Results for oxygen interstitials: gap between filled and empty levels and defect formation energy

We calculated the gap between filled and empty levels and defect formation energy of 18 oxygen interstitials with PBEsol in Quantum ESPRESSO and give the results in the table.

| crystal | crystal structure | defect | gap between filled and empty levels (eV) | defect formation energy (eV) |
|---|---|---|---|---|
| HfGeO4 | I4_1/a | O interstitial, cell of 25 atoms | 4.210 | 2.3 |
| MgO | rock salt | O interstitial, cell of 55 atoms | 4.077 | 8.2 |
| ZrO2 | P4_2/nmc | O interstitial, cell of 49 atoms | 4.002 | 1.8 |
| AlBN2 | P3m1 | O interstitial, −1.6% biaxial strain in the (0001) plane, cell of 37 atoms | 3.959 | −0.1 |
| Ca6HfO8 | Fm-3m | O interstitial, cell of 31 atoms | 3.550 | 0.9 |
| AlGaO3 | R-3 | O interstitial, cell of 41 atoms | 3.530 | 3.2 |
| ZrTi3O8 | Pm | O interstitial, cell of 25 atoms | 2.807 | 0.7 |
| YNbGe2O8 | I-4 | O interstitial, cell of 25 atoms | 2.642 | 1.6 |
| Ba2ZrTiO6 | P4mm | O interstitial, cell of 31 atoms | 2.523 | 1.2 |
| ScGaO3 | P6_3/mmc | O interstitial, cell of 31 atoms | 2.403 | 0.4 |
| ZrTiPb2O6 | Pmm2 | O interstitial, cell of 31 atoms | 1.550 | 0.7 |
| MgZn3O4 | P3m1 | O interstitial, cell of 33 atoms | 1.302 | 1.6 |
| Na3Ag3I2O2 | P-4m2 | O interstitial, cell of 31 atoms | 0.539 | 0.2 |
| ZnSiN2 | R3m | O interstitial, cell of 29 atoms | 0.000 | 0.0 |
| In2CdO4 | Imma | O interstitial, cell of 29 atoms | 0.000 | 1.6 |
| Ga2InAs2N | P3m1 | O interstitial, cell of 25 atoms | 0.000 | −0.7 |
| Si | Ia-3 | O interstitial, cell of 33 atoms | 0.000 | −3.0 |
| Al2PN | P3m1 | O interstitial, −2% biaxial strain in the (0001) plane, cell of 37 atoms | 0.000 | −2.0 |

- On the whole, the gap between filled and empty levels rises with the defect formation energy: where the defect formation energy is higher, the gap between filled and empty levels tends to be larger too.
- The O interstitial in In2CdO4 and the O interstitial in AlBN2 go the other way. Although the defect formation energy of the O interstitial in In2CdO4 is higher (1.6 eV versus −0.1 eV), its gap between filled and empty levels of 0.000 eV is smaller than the 3.959 eV found for the O interstitial in AlBN2.
- The same holds for the O interstitial in MgZn3O4 against the O interstitial in ZrTi3O8. With 1.6 eV, the defect formation energy of the O interstitial in MgZn3O4 is higher than that of the O interstitial in ZrTi3O8 (0.7 eV), and still the gap between filled and empty levels of the O interstitial in MgZn3O4, 1.302 eV, is smaller than that of the O interstitial in ZrTi3O8, 2.807 eV.
- Split by whether they contain oxygen, the crystals give mean gaps between filled and empty levels of 2.549 eV (the 13 that do) and 0.792 eV (the rest).

For these energies, the defects are taken as neutral and the atoms are exchanged with the pure elements.